## Longitudinal speed of sound, transverse speed of sound, elastic constant C12 and elastic constant C44 for a set of crystals that contain lanthanum

Listed here are the longitudinal speed of sound, transverse speed of sound, elastic constant C12 and elastic constant C44 of 16 crystals that contain lanthanum. All values were obtained from PBEsol calculations run in VASP.

| crystal | structure | longitudinal speed of sound (km/s) | transverse speed of sound (km/s) | C12 (GPa) | C44 (GPa) |
|---|---|---|---|---|---|
| LaLuAl2O6 | Fm-3m | 7.4 | 4.38 | 128.33 | 155 |
| LaAl2BiO6 | Fm-3m | 7.0 | 4.12 | 134.71 | 151 |
| CaLaTiAlO6 | F-43m | 8.2 | 4.75 | 122.77 | 125 |
| KLaTi2O6 | Fm-3m | 8.1 | 4.65 | 111.19 | 107 |
| LaY2N3 | P-3m1 | 6.8 | 4.01 | 83.88 | 107 |
| LaRh2Si2 | I4/mmm | 5.8 | 3.33 | 123.81 | 102 |
| CsLaTa2O6 | Fm-3m | 6.0 | 3.16 | 112.32 | 67 |
| LaAl3Ag2 | P6/mmm | 5.2 | 2.96 | 55.15 | 59 |
| LaGe3 | Cu3Au type | 4.4 | 2.54 | 54.20 | 54 |
| LaPd2Ge2 | I4/mmm | 4.5 | 2.23 | 67.88 | 50 |
| LaAl2 | cubic Laves | 5.3 | 3.15 | 34.38 | 44 |
| LaYS3 | P3m1 | 4.5 | 2.03 | 70.19 | 42 |
| Ba2LaTaO6 | Fm-3m | 5.3 | 2.63 | 68.53 | 28 |
| LaYTe3 | P3m1 | 3.1 | 1.29 | 43.44 | 28 |
| LaNiSb | half-Heusler | 4.3 | 2.33 | 34.92 | 25 |
| KLaO2 | R-3m | 5.1 | 2.82 | 59.36 | 25 |

A higher transverse speed of sound mostly goes together with a higher longitudinal speed of sound in this table. A counterexample is given by LaNiSb and LaYS3. Although LaNiSb has the higher transverse speed of sound (2.33 km/s against 2.03 km/s), a lower longitudinal speed of sound is obtained for it (4.3 km/s against 4.5 km/s).